Below are the minimum direct gaps of 7 crystals that contain zinc. We calculated them with PBE, using VASP 6.6.1. The calculations used structures already relaxed with a different method, PBEsol. One column is different: the mean atomic mass is taken from the formula, not from the calculations.

```json
[
  {"crystal": "ZnCdSnO4", "structure": "Imma", "mean atomic mass (u)": 51.50, "minimum direct gap (eV)": 0.3},
  {"crystal": "ZnIn2Se4", "structure": "spinel", "mean atomic mass (u)": 87.27, "minimum direct gap (eV)": 0.4},
  {"crystal": "ZnO", "structure": "wurtzite", "mean atomic mass (u)": 40.69, "minimum direct gap (eV)": 0.8},
  {"crystal": "Mg2ZnCdO4", "structure": "P3m1", "mean atomic mass (u)": 36.30, "minimum direct gap (eV)": 1.0},
  {"crystal": "ZnTe", "structure": "P6_3mc", "mean atomic mass (u)": 96.49, "minimum direct gap (eV)": 1.4},
  {"crystal": "ZnIn2O4", "structure": "spinel", "mean atomic mass (u)": 51.29, "minimum direct gap (eV)": 1.4},
  {"crystal": "ZnIn2S4", "structure": "spinel", "mean atomic mass (u)": 60.47, "minimum direct gap (eV)": 1.5}
]
```

The minimum direct gap says little about the mean atomic mass here. The two do not follow each other in any clear way.